The table lists the minimum optical phonon frequency and lattice parameter a of 8 crystals of space group Pmmm that contain hydrogen, calculated with PET-OMat-S in UPET 0.3.1.

<table>
<tr><th>crystal</th><th>min. optical phonon at Γ (cm⁻¹)</th><th>a (Å)</th></tr>
<tr><td>ScCoH2</td><td>-44</td><td>2.86</td></tr>
<tr><td>ScVH2</td><td>166</td><td>2.93</td></tr>
<tr><td>ScCrH2</td><td>161</td><td>2.97</td></tr>
<tr><td>ScTaH2</td><td>130</td><td>3.04</td></tr>
<tr><td>NaZnHCl2</td><td>-45</td><td>3.46</td></tr>
<tr><td>K3NaH4</td><td>-114</td><td>3.85</td></tr>
<tr><td>Rb3NaH4</td><td>-243</td><td>4.03</td></tr>
<tr><td>Cs3NaH4</td><td>-325</td><td>4.21</td></tr>
</table>

Crystals with a larger lattice parameter a generally have a lower minimum optical phonon frequency. Take ScCrH2 and ScCoH2. The lattice parameter a of ScCrH2 is larger, 2.97 Å against 2.86 Å, but its minimum optical phonon frequency, 161 cm⁻¹, is higher than that of ScCoH2, -44 cm⁻¹. The mean lattice parameter a is 3.89 Å for the 4 crystals that contain sodium and 2.95 Å for all other crystals in the table.

In the table, negative phonon frequencies denote imaginary frequencies, which indicate that the structure is not stable in this form.